This data set contains 19 germanium vacancies. For each, UPET 0.3.1 with PET-OMat-S provides the calculated outward shift of the neighbours and maximum shift of a host atom.

\begin{tabular}{lrrrr}
\hline
crystal & crystal structure & defect & mean outward shift of neighbours (Å) & max. shift of a host atom (Å) \\
\hline
Pt2Ge & P-62m & Ge vacancy (site 1 of 2), cell of 26 atoms & -0.094 & 0.44 \\
SiGe5N8 & Cc & Ge vacancy (site 5 of 5), cell of 27 atoms & 0.030 & 0.24 \\
MoSiGe & I4mm & Ge vacancy, cell of 26 atoms & -0.006 & 0.17 \\
Ge7C & P3m1 & Ge vacancy (site 7 of 7), cell of 31 atoms & -0.332 & 0.36 \\
WGe2 & I4/mmm & Ge vacancy, cell of 26 atoms & -0.011 & 0.26 \\
Ru4Si3Ge & R3 & Ge vacancy, cell of 31 atoms & -0.066 & 0.13 \\
SiGeO4 & P2\_1/c & Ge vacancy, cell of 35 atoms & 0.100 & 0.20 \\
Si5Ge7 & Cm & Ge vacancy (site 7 of 7), cell of 35 atoms & -0.335 & 0.47 \\
Si4Ge5Pb & R3m & Ge vacancy (site 4 of 5), cell of 29 atoms & -0.633 & 2.13 \\
WMoSi3Ge & P4mm & Ge vacancy, cell of 23 atoms & -0.031 & 0.14 \\
Ge2SiN4 & Cc & Ge vacancy (site 1 of 2), cell of 27 atoms & 0.013 & 0.15 \\
Si3Ge7Sn2 & P3m1 & Ge vacancy (site 3 of 7), cell of 35 atoms & -0.184 & 0.51 \\
GeSb2Se4 & R-3m & Ge vacancy, cell of 27 atoms & -0.052 & 0.93 \\
Si3Ge7 & Imm2 & Ge vacancy (site 4 of 4), cell of 29 atoms & -0.315 & 0.41 \\
CaBe2Ge2 & P4/nmm & Ge vacancy (4-fold site), cell of 29 atoms & 0.028 & 0.11 \\
SiGe4Sn3 & P3m1 & Ge vacancy (next to 3 Ge and 1 Si), cell of 31 atoms & -0.291 & 0.35 \\
ScFeGe & P-62m & Ge vacancy (next to 6 Fe and 3 Sc), cell of 26 atoms & -0.133 & 0.41 \\
CaRu2Ge2 & I4/mmm & Ge vacancy, cell of 24 atoms & -0.218 & 0.29 \\
Mo3Ge & Pm-3n & Ge vacancy, cell of 31 atoms & -0.044 & 0.04 \\
\hline
\end{tabular}

The data show a tendency for the outward shift of the neighbours to fall as the maximum shift of a host atom rises, so crystals with a larger maximum shift of a host atom mostly show a smaller outward shift of the neighbours. The Ge vacancy in SiGe5N8 and the Ge vacancy in Mo3Ge run against this tendency: the Ge vacancy in SiGe5N8 has the larger maximum shift of a host atom (0.24 Å against 0.04 Å), yet its outward shift of the neighbours is larger (0.030 Å against -0.044 Å).